Maximum gap near the Fermi level and maximum atomic spin moment for bismuth-doped crystals

We calculated the maximum gap near the Fermi level and maximum atomic spin moment for 10 bismuth-doped crystals with r2SCAN in VASP, and the results are listed below. Keep in mind that the structures were first relaxed with PBE, and only then were the values calculated with another method.

| crystal | crystal structure | defect | max. gap near the Fermi level (eV) | max. spin moment of an atom (μB) |
|---|---|---|---|---|
| SiGeSnN4 | Pm | Bi-doped, cell of 28 atoms | 0.490 | 0.174 |
| Si3Ge3N8 | Pm | Bi-doped, cell of 28 atoms | 0.950 | 0.216 |
| SnPb2O4 | P4_2/mbc | Bi-doped, cell of 28 atoms | 1.289 | 0.132 |
| Zr2BrN2Cl | – | Bi-doped, sheet, cell of 24 atoms | 1.944 | 0.100 |
| CdPtF6 | R-3 | Bi-doped, cell of 32 atoms | 2.102 | 0.157 |
| MgTe | zinc blende | Bi-doped, cell of 32 atoms | 2.237 | 0.410 |
| Zr2SiGeO8 | I-4 | Bi-doped, cell of 24 atoms | 3.293 | 0.133 |
| HfO2 | P2_1/c | Bi-doped, cell of 24 atoms | 3.454 | 0.163 |
| ZrHfO4 | P-4m2 | Bi-doped, cell of 24 atoms | 3.521 | 0.162 |
| KMgF3 | cubic perovskite | Bi-doped, cell of 35 atoms | 4.977 | 0.528 |

The largest maximum gap near the Fermi level belongs to Bi-doped KMgF3 (4.977 eV), and the smallest to Bi-doped SiGeSnN4 (0.490 eV). For this set of crystals, there is no clear link between the maximum gap near the Fermi level and the maximum atomic spin moment. We can split the table into two groups: 3 crystals that contain nitrogen, with a mean maximum gap near the Fermi level of 1.128 eV, and the rest, with a mean of 2.982 eV.